Table: volume per atom and density for crystals that contain nitrogen

The table below lists the volume per atom and density of 8 crystals that contain nitrogen, which I calculated with MACE-MPA-0 in MACE. The mean atomic mass in the table is not a result of the calculations. It follows directly from the formula.

```json
[
  {"crystal": "Li10PNCl4 (Pm)", "volume per atom (Å³)": 16.27, "density (g/cm³)": 1.63, "mean atomic mass (u)": 16.01},
  {"crystal": "Al2AsN (P3m1)", "volume per atom (Å³)": 16.00, "density (g/cm³)": 3.71, "mean atomic mass (u)": 35.72},
  {"crystal": "Al4PN3 (P-43m)", "volume per atom (Å³)": 12.59, "density (g/cm³)": 2.98, "mean atomic mass (u)": 22.62},
  {"crystal": "YAl3N4 (P3m1)", "volume per atom (Å³)": 12.44, "density (g/cm³)": 3.77, "mean atomic mass (u)": 28.23},
  {"crystal": "Zr4HfTiN6 (Cm)", "volume per atom (Å³)": 11.69, "density (g/cm³)": 7.99, "mean atomic mass (u)": 56.27},
  {"crystal": "NbMoCN (P3m1)", "volume per atom (Å³)": 10.71, "density (g/cm³)": 8.33, "mean atomic mass (u)": 53.72},
  {"crystal": "ZrTi3N4 (Pm-3m)", "volume per atom (Å³)": 10.40, "density (g/cm³)": 5.81, "mean atomic mass (u)": 36.36},
  {"crystal": "WMo3N4 (C2/m)", "volume per atom (Å³)": 9.94, "density (g/cm³)": 11.02, "mean atomic mass (u)": 65.96}
]
```

I find the largest volume per atom for Li10PNCl4, at 16.27 Å³, and the smallest for WMo3N4, at 9.94 Å³. If I compare two crystals from the table, the one with the larger volume per atom more often than not has the lower density. Not every pair fits. For Al2AsN and Al4PN3 the volume per atom is 16.00 Å³ and 12.59 Å³, the density 3.71 g/cm³ and 2.98 g/cm³, so Al2AsN has the higher density in spite of its larger volume per atom. Although Al2AsN has the larger volume per atom, it is denser than Al4PN3. The reason is that its atoms are heavier on average, 35.72 u against 22.62 u.